Results for films that contain indium: surface energy, work function and density of states near the Fermi level

The following 8 films that contain indium were calculated with PBE in CP2K 2026.2. The table gives their surface energy, work function and density of states near the Fermi level.

```
crystal,crystal structure,film,surface energy (J/m²),work function (eV),DOS within 0.2 eV of the Fermi level (states/eV per atom)
InCuTe2(010),C2/m,6.2 Å,0.3,4.5,0.77
In4Ni(110),Ccce,5.6 Å,0.5,4.1,0.67
In2Ni3Sb2(001),C2/m,10.3 Å,0.8,4.4,0.61
AlIn(101),P4/mmm,5.1 Å,0.4,4.2,0.61
InTe(001),rock salt,15.7 Å,0.2,4.4,0.51
In2AgSn(110),P4/mmm,7.0 Å,0.4,4.1,0.46
GaInTe2(11-20),R-3m,6.4 Å,0.3,4.4,0.27
InN(110),rock salt,9.8 Å,1.4,4.5,0.16
```

The density of states near the Fermi level ranges from 0.16 states/eV per atom for InN(110) to 0.77 states/eV per atom for InCuTe2(010). Knowing the surface energy of a crystal here says little about its density of states near the Fermi level.